Below are transverse speed of sound and elastic constant C44 of 14 crystals that contain carbon. We calculated them with CP2K at the PBE level.

| crystal | structure | transverse speed of sound (km/s) | C44 (GPa) |
|---|---|---|---|
| SiC | zinc blende | 7.78 | 246.2 |
| NbCrCN | P3m1 | 5.28 | 213.8 |
| Hf4C3N | Pm-3m | 3.92 | 190.1 |
| GeC | zinc blende | 5.10 | 185.2 |
| Ta3WC4 | Pm-3m | 3.92 | 177.6 |
| NbAlC2 | P4/mmm | 5.25 | 151.1 |
| SiC | R-3m | 7.44 | 124.6 |
| SnC | zinc blende | 3.63 | 114.6 |
| Ta2SiC | P4/mmm | 3.19 | 82.2 |
| WSiC2 | P3m1 | 3.72 | 79.0 |
| Ge3C | P-4m2 | 3.38 | 77.5 |
| TiC | zinc blende | 3.27 | 60.4 |
| InC | rock salt | 2.79 | 53.6 |
| HfSiC2 | P3m1 | 2.99 | 46.6 |

The highest elastic constant C44 in the table belongs to SiC (zinc blende), at 246.2 GPa. The lowest belongs to HfSiC2, at 46.6 GPa. Crystals with a higher transverse speed of sound mostly have a higher elastic constant C44 as well. SiC (R-3m) breaks the pattern when set beside Hf4C3N. Its transverse speed of sound is higher (7.44 km/s against 3.92 km/s). Its elastic constant C44, however, is lower (124.6 GPa against 190.1 GPa). One element moves down its group in SiC (zinc blende) 246.2 GPa, GeC 185.2 GPa, SnC 114.6 GPa. Each step lowers the elastic constant C44.